For 7 bromine-doped crystals, the table shows maximum gap near the Fermi level and maximum atomic spin moment. These are results of PBEsol calculations run in Quantum ESPRESSO.

| crystal | crystal structure | defect | max. gap near the Fermi level (eV) | max. spin moment of an atom (μB) |
|---|---|---|---|---|
| SiO2 | P6_322 | Br-doped, cell of 36 atoms | 3.3 | 0.06 |
| HfSiO4 | I4_1/amd | Br-doped, cell of 36 atoms | 2.6 | 0.09 |
| Li3PO4 | Pmn2_1 | Br-doped, cell of 32 atoms | 2.8 | 0.12 |
| LiTaO3 | Cmcm | Br-doped, cell of 30 atoms | 2.4 | 0.14 |
| TaCu3S4 | P-43m | Br-doped, cell of 32 atoms | 1.6 | 0.24 |
| ZnSe2 | Pa-3 | Br-doped, cell of 24 atoms | 0.4 | 0.35 |
| CrH12IN4Cl2 | C2/m | Br-doped, cell of 40 atoms | 2.1 | 2.46 |

At the top of the range in maximum gap near the Fermi level stands Br-doped SiO2, with 3.3 eV. At the bottom stands Br-doped ZnSe2, with 0.4 eV. A larger maximum gap near the Fermi level tends to go with a smaller maximum atomic spin moment, though not in every case. One exception: Br-doped Li3PO4 has a larger maximum gap near the Fermi level than Br-doped HfSiO4, 2.8 eV against 2.6 eV, but a larger maximum atomic spin moment, 0.12 μB against 0.09 μB. The 4 crystals that contain oxygen have a mean maximum gap near the Fermi level of 2.8 eV. The others average 1.4 eV.